Let's look at 12 crystals of space group P-3m1. We use GPAW 26.7.0 with PBEsol to calculate their density of states near the Fermi level and Fermi velocity, and the table sums them up. Before these calculations, we relax the crystal structures with a different method, PBE. The formula alone fixes the mean atomic mass, so that column needs no calculation.

```
crystal  mean atomic mass (u)  DOS within 0.2 eV of the Fermi level (states/eV per atom)  mean Fermi velocity (×10⁵ m/s)
InAuSn2                   137                                                       0.37                            9.28
CrAuSe2                   102                                                       0.26                            3.81
VMnAs2                     64                                                       0.77                            2.60
PtAs2                     115                                                       0.46                            9.82
VWAs2                      96                                                       0.58                            3.53
TiCuS2                     44                                                       0.64                            3.26
VMoAs2                     74                                                       0.59                            3.21
Co3B                       47                                                       0.95                            2.93
VCrAs2                     63                                                       0.69                            2.56
CuAuSn2                   124                                                       0.34                           11.01
RuRe                      144                                                       0.79                            5.47
CoNiAs2                    67                                                       0.69                            4.44
```

CuAuSn2 has the highest Fermi velocity in the table, 11.01 ×10⁵ m/s, and VCrAs2 has the lowest, 2.56 ×10⁵ m/s. When the mean atomic mass goes up, the Fermi velocity mostly goes up with it. One exception shows up with VMnAs2 and TiCuS2: VMnAs2 has the higher mean atomic mass (64 u against 44 u), and still its Fermi velocity is lower, 2.60 ×10⁵ m/s against 3.26 ×10⁵ m/s. We also see it for VWAs2 compared with CoNiAs2: VWAs2 has the higher mean atomic mass, 96 u to 67 u, while its Fermi velocity of 3.53 ×10⁵ m/s is lower than the 4.44 ×10⁵ m/s we get for CoNiAs2. VCrAs2 2.56 ×10⁵ m/s, VMoAs2 3.21 ×10⁵ m/s, VWAs2 3.53 ×10⁵ m/s: we swap one element for the next one down its group, and the Fermi velocity goes up at every step. We get a mean Fermi velocity of 8.03 ×10⁵ m/s for the 3 crystals that contain gold and 4.20 ×10⁵ m/s for all the others.